**Densities of states near the Fermi level computed for crystals that contain tantalum**

For 8 crystals that contain tantalum, the densities of states near the Fermi level were calculated with LDA (VWN) in FLEUR and collected in the table below. The crystal structures had been relaxed beforehand with r2SCAN. The column of mean atomic masses was obtained from the formulas, not from the calculations.

```
crystal      structure  mean atomic mass (u)  DOS within 0.2 eV of the Fermi level (states/eV per atom)
TaW3              Ama2                 183.1                                                       0.64
TaSn       zinc blende                 149.8                                                       1.23
TaP            WC type                 106.0                                                       0.16
TaN           wurtzite                  97.5                                                       0.22
BaTaAsO2        P4/mmm                  85.0                                                       0.22
Ti2TaGe6          C222                  79.2                                                       0.35
TaNb2N3           Immm                  68.1                                                       0.47
TaNb3C2N2       I4/mmm                  64.0                                                       0.42
```

TaSn showed the highest density of states near the Fermi level in the table (1.23 states/eV per atom), while the lowest density of states near the Fermi level, 0.16 states/eV per atom, was found for TaP. The mean atomic mass of a crystal here gave no useful indication of its density of states near the Fermi level.